Mean nearest-neighbour distance and density across crystals of space group Pmm2 that contain silicon

Calculated values of mean nearest-neighbour distance and density for 14 crystals of space group Pmm2 that contain silicon follow. All runs used PBEsol in VASP.

```
crystal,mean nearest-neighbour distance (Å),density (g/cm³)
TiNbMo2Si4,2.59,6.30
La4Mn3CoSi4,2.57,6.33
ZrNb3Si2Ge2,2.63,7.17
Ti3MoSi2Ge2,2.62,6.08
ZrTi2NiSi4,2.49,5.11
Ag6SiSb,2.84,9.51
Zr2TiTaSi4,2.66,6.70
ZrHfTa2Si4,2.62,9.34
ZrTi3Si8,2.51,4.37
Si5Ge6Pb,2.42,4.80
ZrVSiGe,2.64,6.32
Ti2Ta2Si3Ge,2.57,8.34
TiTaSi2,2.58,7.97
Si11Ge,2.36,2.61
```

Crystals with a larger mean nearest-neighbour distance mostly have a higher density. One exception: ZrVSiGe has a larger mean nearest-neighbour distance than Ti2Ta2Si3Ge (2.64 Å against 2.57 Å), while its density is lower (6.32 g/cm³ against 8.34 g/cm³).

Another pair runs against the tendency: Zr2TiTaSi4 has the larger mean nearest-neighbour distance (2.66 Å, against 2.62 Å for ZrHfTa2Si4) but the lower density (6.70 g/cm³, against 9.34 g/cm³). The density ranges from 2.61 g/cm³ for Si11Ge to 9.51 g/cm³ for Ag6SiSb.